# Progress table: surface energy and mean nearest-neighbour distance of films with (100) faces

In this round I calculated surface energy and mean nearest-neighbour distance for 8 films with (100) faces using CP2K with rev-vdW-DF2, and I list the values here.

| crystal | crystal structure | film | surface energy (J/m²) | mean nearest-neighbour distance (Å) |
|---|---|---|---|---|
| Nb2Mo3(100) | C2/m | 6.5 Å | 3.335 | 2.6287 |
| NbP2(100) | C2/m | 7.7 Å | 2.441 | 2.4060 |
| ZrHfO4(100) | Cmmm | 3.5 Å | 2.250 | 2.0477 |
| PtIrSi2(100) | Pmn2_1 | 7.1 Å | 2.247 | 2.3653 |
| Hf2Ta3(100) | C2/m | 20.7 Å | 2.151 | 2.8166 |
| WP2(100) | C2/m | 3.7 Å | 1.798 | 2.4383 |
| PdPtSi2(100) | Pmn2_1 | 3.5 Å | 1.363 | 2.4510 |
| SrAlGaS4(100) | P4/nbm | 11.0 Å | 0.419 | 2.3929 |

Nb2Mo3(100) comes out with the highest surface energy in the table, 3.335 J/m², while the lowest surface energy, 0.419 J/m², belongs to SrAlGaS4(100). Knowing the surface energy of a crystal here tells me little about its mean nearest-neighbour distance.